I computed mean nearest-neighbour distance, formation energy and density for 18 crystals that contain lead with SevenNet-l3i5, using SevenNet. The results are in the table. Unlike the other columns, the mean atomic mass needs no calculation. The formula gives it.

\begin{tabular}{lrrrrr}
\hline
crystal & structure & mean nearest-neighbour distance (Å) & formation energy (eV/atom) & mean atomic mass (u) & density (g/cm³) \\
\hline
Hf2Si4SnPbO16 & Imm2 & 1.85 & -2.35 & 43.80 & 6.98 \\
AgPbF6 & P-1 & 2.10 & -1.66 & 53.63 & 4.73 \\
SrZr2PbO6 & I-42m & 2.23 & -2.83 & 57.33 & 6.56 \\
BaNb2Al2Pb3O12 & I4mm & 2.12 & -2.27 & 59.53 & 7.68 \\
PbTiO3 & I4/m & 1.93 & -2.32 & 60.61 & 6.55 \\
ZrTi2Pb3O9 & Pmm2 & 2.03 & -2.35 & 63.50 & 7.28 \\
BaRu2PbO6 & P4\_2/mcm & 2.16 & -1.31 & 64.27 & 8.14 \\
SiPbC2 & P6\_3mc & 1.99 & 0.84 & 64.83 & 7.67 \\
ZrTiPb2O6 & I4mm & 2.06 & -2.36 & 64.95 & 7.60 \\
Si5Ge6Pb & C2 & 2.45 & 0.09 & 65.28 & 4.64 \\
CaRuPbBiO6 & F-43m & 2.19 & -1.25 & 65.33 & 7.33 \\
ScTaPb2O6 & Fm-3m & 2.19 & -2.35 & 73.63 & 8.85 \\
Hf2TiPb3O9 & P4/mmm & 2.19 & -2.45 & 78.03 & 9.39 \\
PbSeS & P4/mbm & 2.56 & -0.31 & 106.08 & 6.75 \\
ScTaPb2Se6 & Fm-3m & 2.77 & -0.65 & 111.41 & 6.74 \\
Rh3Pb2S2 & R-3m & 2.50 & -0.38 & 112.46 & 9.49 \\
Cd2CuAuPb2 & F222 & 2.90 & -0.03 & 149.96 & 10.59 \\
ZnPb3 & P6\_3/mmc & 3.35 & 0.10 & 171.74 & 9.93 \\
\hline
\end{tabular}

Crystals with a larger mean nearest-neighbour distance mostly have a higher mean atomic mass too. One exception: SrZr2PbO6 has a larger mean nearest-neighbour distance than ZrTiPb2O6, 2.23 Å against 2.06 Å, but its mean atomic mass is lower, 57.33 u against 64.95 u. The mean nearest-neighbour distance ranges from 1.85 Å for Hf2Si4SnPbO16 to 3.35 Å for ZnPb3.